# Elemental crystals: calculated density and volume per atom

This table covers 8 elemental crystals. The columns give density and volume per atom, calculated with revPBE using VASP.

| crystal | density (g/cm³) | volume per atom (Å³) |
|---|---|---|
| Li (P6_3/mmc) | 0.6 | 20.9 |
| B (R-3m) | 2.4 | 7.3 |
| Te (P6_3/mmc) | 6.4 | 33.1 |
| Sb (bcc) | 7.3 | 27.9 |
| Pd (I4_1/amd) | 10.3 | 17.2 |
| Ir (diamond) | 14.6 | 21.8 |
| Au (I4_1/amd) | 16.2 | 20.1 |
| W (fcc) | 18.4 | 16.6 |

For the volume per atom, B marks the low end of the table and Te the high end. In these data, the density does not follow the volume per atom in any clear way. Density depends on mean atomic mass and volume per atom. It is their ratio. In units of u and Å³, the ratio times 1.6605 is the density in g/cm³.